Poisson's ratio, shear modulus and Debye temperature for a set of crystals of four elements

UPET calculations with PET-OMat-S gave the Poisson's ratio, shear modulus and Debye temperature of the 10 crystals of four elements in the table.

```
crystal,Poisson's ratio,shear modulus (GPa),elastic Debye temperature (K)
Cd3Ge3B2C2 (P-6m2),0.3829,21.2,246.2
Pd4PtRuBi6 (R-3),0.3759,24.5,169.3
ZnCd5Se3S3 (P3m1),0.3498,16.6,204.7
Al3NiPtRu (C2/m),0.3278,69.7,391.1
Hf2NbVO8 (Cmm2),0.3185,83.0,494.1
Li2Ga2Te3Se (Fmm2),0.2850,15.2,200.4
MgCdGe2As4 (I-4),0.2803,25.8,263.9
Mg2SiSnN4 (Pc),0.2652,77.2,613.9
Si2GeSnC2 (Imm2),0.2263,61.7,472.9
BaAl9FeNi (P-6m2),0.2099,57.4,488.5
```

A higher shear modulus generally goes with a higher Debye temperature here, though not in every case. The tendency fails for Pd4PtRuBi6 compared with ZnCd5Se3S3. Its shear modulus is higher (24.5 GPa against 16.6 GPa), but its Debye temperature is lower (169.3 K against 204.7 K). Al3NiPtRu is another exception: its shear modulus is higher than that of BaAl9FeNi (69.7 GPa against 57.4 GPa), yet its Debye temperature, 391.1 K, is lower than the 488.5 K of BaAl9FeNi. The 3 crystals that contain cadmium have a mean Debye temperature of 238.3 K, the others one of 404.3 K. The Debye temperature is highest for Mg2SiSnN4 (613.9 K) and lowest for Pd4PtRuBi6 (169.3 K).